**Crystals that contain magnesium compared by minimum direct gap, volume per atom and effective hole mass**

We calculated the minimum direct gap, volume per atom and effective hole mass of 16 crystals that contain magnesium. The method was PBE, and the runs were done in the unnamed code.

```
crystal	minimum direct gap (eV)	volume per atom (Å³)	hole mass (mₑ)
Mg3ZrSn2O9 (P-3m1)	1.590	13.8	1.78
MgZn2Sn3O6 (P3m1)	0.777	16.8	1.42
Mg4ZnO5 (R-3m)	3.247	9.7	1.26
Mg4Cd3O7 (R-3m)	0.749	11.3	1.16
MgO (rock salt)	4.461	9.6	0.85
Mg7HgSe2S6 (Cm)	1.861	24.5	0.72
Mg3Zn4CdO8 (Pm)	1.236	12.8	0.71
MgZn5O6 (P3m1)	0.991	12.3	0.61
Mg2ZnCdS4 (Pm)	2.194	23.1	0.57
MgS (rock salt)	3.603	17.9	0.50
MgZnCd2S2O2 (Amm2)	1.094	19.6	0.45
Mg2Cd4TeS5 (P3m1)	0.361	26.7	0.44
Mg3Zn3N4 (P2/m)	0.919	12.4	0.36
Mg2Zn2Te3Se (R3m)	1.228	30.0	0.28
MgZnCdTe3 (P3m1)	0.973	33.4	0.23
MgSnPb4Te6 (P-3m1)	0.644	33.5	0.13
```

The volume per atom and the effective hole mass tend to go opposite ways. A larger volume per atom usually comes with a smaller effective hole mass. There can be exceptions. Compare Mg7HgSe2S6 with Mg3Zn3N4. The volume per atom is 24.5 Å³ for Mg7HgSe2S6 and 12.4 Å³ for Mg3Zn3N4. The effective hole mass is 0.72 mₑ for Mg7HgSe2S6 and 0.36 mₑ for Mg3Zn3N4. So here the trend breaks, since the effective hole mass of Mg7HgSe2S6 is larger. MgSnPb4Te6 has the largest volume per atom here, 33.5 Å³. MgO has the smallest, 9.6 Å³.